Volume per atom and density of crystals that contain sulfur

For 7 crystals that contain sulfur, the volume per atom and density were calculated with r2SCAN+D4 using the unnamed code, and the results are collected in the table below. The mean atomic mass is not a result of the calculations. It follows directly from the chemical formula.

<table>
<tr><th>crystal</th><th>volume per atom (Å³)</th><th>density (g/cm³)</th><th>mean atomic mass (u)</th></tr>
<tr><td>Hg2SeS (I-42d)</td><td>27.413</td><td>7.76</td><td>128.05</td></tr>
<tr><td>Sb2S3 (Pnma)</td><td>24.891</td><td>4.53</td><td>67.94</td></tr>
<tr><td>Cu2SO4 (Fddd)</td><td>12.246</td><td>4.32</td><td>31.88</td></tr>
<tr><td>Ga3InS4 (P3m1)</td><td>22.756</td><td>4.12</td><td>56.53</td></tr>
<tr><td>GaS (P6_3/mmc)</td><td>21.627</td><td>3.91</td><td>50.89</td></tr>
<tr><td>Al4SbPS3 (P-6m2)</td><td>20.450</td><td>3.22</td><td>39.65</td></tr>
<tr><td>Li2S (antifluorite)</td><td>15.197</td><td>1.67</td><td>15.31</td></tr>
</table>

As the volume per atom becomes larger, the mean atomic mass mostly becomes higher too, with some exceptions. Li2S and Cu2SO4 go against this tendency. The volume per atom is larger for Li2S (15.197 Å³) than for Cu2SO4 (12.246 Å³), whereas the mean atomic mass of Li2S, 15.31 u, is lower than that of Cu2SO4, 31.88 u. Of the crystals in the table, Hg2SeS has the largest volume per atom (27.413 Å³) and Cu2SO4 the smallest volume per atom (12.246 Å³).